### Calculated change in volume per atom and distance to the site's neighbours of point defects in crystals that contain cobalt

Calculations with CHGNet 0.3.0, run in the chgnet package, supplied the change in volume per atom and distance to the site's neighbours of the 11 point defects in crystals that contain cobalt collected in the table below.

```
crystal	crystal structure	defect	change in volume (%)	mean distance to neighbours (Å)
CoF2	P4_2/mnm	Al-doped, −1.6% biaxial strain in the (001) plane, cell of 24 atoms	-1.0	1.84
Ti2CoNiO6	R3	Fe-doped, cell of 40 atoms	0.4	2.14
GaFeCo2	Heusler	Si-doped, cell of 32 atoms	-0.7	2.41
Fe9Co7	Pm-3m	11.1% Mn	-0.8	2.45
Mn2Fe2CoNi11	Pmmm	Cr-doped, cell of 32 atoms	-0.2	2.48
Co	hcp	4.17% Ti	0.3	2.53
TiAlCo2	P4/mmm	12.5% Fe	-0.5	2.53
FeCo2Si	Heusler	Zn-doped, cell of 32 atoms	0.6	2.54
Al4Co2CuIr	R-3m	Ag-doped, cell of 32 atoms	1.4	2.60
Co3Ir	Cmmm	4.17% Zn	0.7	2.61
Co4Si3Ge	R3	25% Pt	9.1	2.67
```

As a rule, crystals with a larger distance to the site's neighbours here also have a larger change in volume per atom, though the pattern is not without exceptions. The comparison between TiAlCo2 with 12.5% Fe and Fe-doped Ti2CoNiO6 breaks the pattern. The distance to the site's neighbours is 2.53 Å for TiAlCo2 with 12.5% Fe and 2.14 Å for Fe-doped Ti2CoNiO6, but the change in volume per atom of TiAlCo2 with 12.5% Fe, -0.5 %, is smaller than the 0.4 % found for Fe-doped Ti2CoNiO6.